## Volume per atom, net spin moment per atom and density for a set of crystals that contain aluminium

Calculations with PBEsol in VASP gave the volume per atom, net spin moment per atom and density of 8 crystals that contain aluminium, which are collected in this table.

```
crystal      structure  volume per atom (Å³)  net moment per atom (μB)  density (g/cm³)
VCr2AlSe6           R3                19.465                       0.8              5.6
EuYAl6Ru4       P6/mmm                17.009                       0.6              6.6
Al2Co2NiPt       P-4m2                15.126                       0.6              7.8
Al6Co2Ni         P-31m                13.387                       0.1              4.7
Al6CoNi3Rh2       Pmm2                12.206                       0.0              6.8
Cr4AlPbC2        P-6m2                12.053                       0.3              8.0
MnAlCoCu          P4mm                12.040                       1.1              7.0
Al2FeCo4W         R-3m                11.807                       0.9              9.3
```

The calculated volume per atom was largest for VCr2AlSe6 (19.465 Å³) and smallest for Al2FeCo4W (11.807 Å³). Where the volume per atom was larger, the density was usually lower. The tendency did not hold for EuYAl6Ru4 and Al6Co2Ni. EuYAl6Ru4 had a volume per atom of 17.009 Å³ and a density of 6.6 g/cm³, while Al6Co2Ni had 13.387 Å³ and 4.7 g/cm³, so the larger volume per atom came with the higher density. The atoms of EuYAl6Ru4 took up more room than those of Al6Co2Ni, yet EuYAl6Ru4 was the denser crystal. The reason was its higher mean atomic mass, 67 u compared with 38 u. Another exception concerned Al2Co2NiPt and Al6CoNi3Rh2. Although Al2Co2NiPt had the larger volume per atom, at 15.126 Å³ against 12.206 Å³, its density was higher, at 7.8 g/cm³ against 6.8 g/cm³ for Al6CoNi3Rh2. The higher density of Al2Co2NiPt came from the mass of its atoms, which averaged 71 u against 50 u for Al6CoNi3Rh2. This outweighed its larger volume per atom. For MnAlCoCu the volume per atom was 12.040 Å³ and the density 7.0 g/cm³. For Al2FeCo4W the volume per atom was almost the same, 11.807 Å³, while the density was clearly different, 9.3 g/cm³.